We calculate the volume per atom and density of 8 crystals of space group R32 with MACE-MPA-0, using MACE, and collect the results below. The mean atomic mass does not come from the calculations. It follows directly from the formula.

```
crystal,volume per atom (Å³),mean atomic mass (u),density (g/cm³)
Ta3Nb3Ge2,16.88,120.85,11.9
Y2ZrPbO6,15.26,57.22,6.2
LaIn2BiO6,14.37,67.35,7.8
SrAl2B2O7,14.32,22.93,2.7
Sc2ZrPbO6,13.15,48.43,6.1
LaGa2BiO6,12.17,58.33,8.0
MgSnO3,11.63,38.20,5.5
LaAl2BiO6,11.21,49.78,7.4
```

At 11.9 g/cm³, the density of Ta3Nb3Ge2 is the highest in the set. SrAl2B2O7 has the lowest, 2.7 g/cm³. Crystals with a higher mean atomic mass mostly have a higher density as well. One exception is Y2ZrPbO6 compared with LaAl2BiO6. Its mean atomic mass is higher (57.22 u against 49.78 u), while its density is lower (6.2 g/cm³ against 7.4 g/cm³). The larger volume per atom of Y2ZrPbO6 explains why it is less dense than LaAl2BiO6 despite its heavier atoms. Each atom of Y2ZrPbO6 occupies 15.26 Å³, compared with 11.21 Å³ in LaAl2BiO6, and density is mean atomic mass divided by volume per atom. Along LaAl2BiO6 7.4 g/cm³, LaGa2BiO6 8.0 g/cm³, LaIn2BiO6 7.8 g/cm³, where only one element moves down its group, the density neither rises nor falls all the way.